Calculated density of states near the Fermi level and work function for films that contain aluminium

For 15 films that contain aluminium we now have density of states near the Fermi level and work function, calculated at the HSE06 level in the unnamed code. They are all in the table. All geometries had been relaxed with r2SCAN before this step.

| crystal | crystal structure | film | DOS within 0.2 eV of the Fermi level (states/eV per atom) | work function (eV) |
|---|---|---|---|---|
| Al4CoIr2(0001) | R-3m | 13.3 Å | 0.438 | 4.5 |
| AlCu3Pt4(100) | I4/mmm | 9.9 Å | 0.257 | 5.0 |
| Sr2AlO4(001) | I4/mmm | 6.2 Å | 0.665 | 4.6 |
| Ta6Al7(10-11) | R-3m | 4.4 Å | 0.508 | 4.2 |
| Al3Fe4(101) | I4/mmm | 8.7 Å | 0.290 | 3.8 |
| Ti4AlRu5(101) | P4/mmm | 11.9 Å | 0.229 | 3.5 |
| LaAlSi2(11-20) | P-3m1 | 10.4 Å | 0.266 | 3.6 |
| TaAl5Rh4(110) | P4/mmm | 8.3 Å | 0.390 | 4.6 |
| NbAl5Ni2(100) | I4/mmm | 7.9 Å | 0.267 | 4.4 |
| Sc3AlCu2(101) | P4/mmm | 12.3 Å | 0.465 | 3.6 |
| Ti5AlSb2(101) | I4/mcm | 4.6 Å | 0.777 | 4.0 |
| Al3Ru4Mo(100) | I4/mmm | 8.5 Å | 0.464 | 4.8 |
| Sc2AlSi2(100) | P4/mbm | 13.1 Å | 0.350 | 3.6 |
| Al3Ni2(11-20) | P-3m1 | 4.0 Å | 0.487 | 4.6 |
| Al4Ni5Cu(110) | P4/mmm | 6.1 Å | 0.435 | 4.8 |

The work function runs from 3.5 eV for Ti4AlRu5(101) up to 5.0 eV for AlCu3Pt4(100). There is no obvious pattern linking work function to density of states near the Fermi level among these crystals.

Splitting the table: the 3 crystals that contain nickel average 4.6 eV in work function, the rest 4.2 eV. The density of states near the Fermi level of LaAlSi2(11-20) (0.266 states/eV per atom) is almost that of NbAl5Ni2(100) (0.267 states/eV per atom), while the work function is 3.6 eV for LaAlSi2(11-20) and 4.4 eV for NbAl5Ni2(100).